This report covers 7 crystals of two elements. Their minimum direct gaps were obtained from PBE0 calculations carried out with VASP. We did not relax the structures with the same method. They had been relaxed with rev-vdW-DF2 before these calculations. The mean atomic mass is not a calculated property here. It is taken straight from the composition given by the formula.

```
crystal	mean atomic mass (u)	minimum direct gap (eV)
ZnCl2 (R-3m)	45.4	6.564
ClF3 (Cmc2_1)	23.1	5.580
InCl3 (P2_1/c)	55.3	5.089
BrF3 (Cmc2_1)	34.2	4.758
InBr3 (P2_1/c)	88.6	4.257
IF3 (Cmc2_1)	46.0	4.158
InI3 (P2_1/c)	123.9	3.638
```

The minimum direct gap spans the range from 3.638 eV for InI3 to 6.564 eV for ZnCl2. A smaller minimum direct gap is usually found in the crystals with a higher mean atomic mass, although not in every case.

An example that breaks the trend is ZnCl2, which has a higher mean atomic mass than ClF3 (45.4 u and 23.1 u) but a minimum direct gap that is larger (6.564 eV and 5.580 eV). Of the crystals in the table, 3 contain chlorine. Their mean minimum direct gap is 5.744 eV, while the others have a mean of 4.203 eV. The minimum direct gap falls step by step in the series ClF3 5.580 eV, BrF3 4.758 eV, IF3 4.158 eV, where only one element changes, each time to the one below it in the same group. A similar mean atomic mass does not mean a similar minimum direct gap. ZnCl2 and IF3 have 45.4 u and 46.0 u for the mean atomic mass, but 6.564 eV and 4.158 eV for the minimum direct gap.